**Table of Poisson's ratio, shear modulus and bulk modulus for crystals that contain nitrogen**

This table collects Poisson's ratio, shear modulus and bulk modulus for 14 crystals that contain nitrogen, all obtained from PET-OMat-S calculations in UPET 0.3.1.

<table>
<tr><th>crystal</th><th>Poisson's ratio</th><th>shear modulus (GPa)</th><th>bulk modulus (GPa)</th></tr>
<tr><td>YSc2N3 (P2_1/m)</td><td>0.196</td><td>132</td><td>173.7</td></tr>
<tr><td>NbVN2 (Pmm2)</td><td>0.220</td><td>224</td><td>324.6</td></tr>
<tr><td>TiTaN2 (Imm2)</td><td>0.224</td><td>202</td><td>297.9</td></tr>
<tr><td>ZrWN2 (Imm2)</td><td>0.228</td><td>194</td><td>291.1</td></tr>
<tr><td>Ga2InN3 (P3m1)</td><td>0.258</td><td>83</td><td>144.0</td></tr>
<tr><td>Zn4SiGe2SnN8 (P1)</td><td>0.258</td><td>90</td><td>155.9</td></tr>
<tr><td>Zr4CrN5 (Immm)</td><td>0.271</td><td>126</td><td>232.2</td></tr>
<tr><td>ZrNb2MoN4 (P3m1)</td><td>0.271</td><td>151</td><td>279.5</td></tr>
<tr><td>MgSnN2 (P3m1)</td><td>0.273</td><td>59</td><td>111.3</td></tr>
<tr><td>ZrTi2N3 (C2/c)</td><td>0.273</td><td>131</td><td>245.4</td></tr>
<tr><td>Ti2MoCN2 (I4mm)</td><td>0.276</td><td>144</td><td>273.6</td></tr>
<tr><td>Nb4BP2N (P-3m1)</td><td>0.281</td><td>103</td><td>200.1</td></tr>
<tr><td>TlCo3N (Pm-3m)</td><td>0.317</td><td>76</td><td>181.2</td></tr>
<tr><td>AlInSbN (P3m1)</td><td>0.367</td><td>19</td><td>64.4</td></tr>
</table>

- Most crystals with a higher shear modulus show a lower Poisson's ratio.
- Compare Ti2MoCN2 and Ga2InN3. The shear modulus is 144 GPa for Ti2MoCN2 and 83 GPa for Ga2InN3, and the Poisson's ratio is 0.276 for Ti2MoCN2 and 0.258 for Ga2InN3. The crystal with the higher shear modulus thus has the higher Poisson's ratio, against the tendency.
- With a shear modulus of 132 GPa for YSc2N3 and 131 GPa for ZrTi2N3, the two are almost equal in shear modulus. Their Poisson's ratio, at 0.196 and 0.273, is not.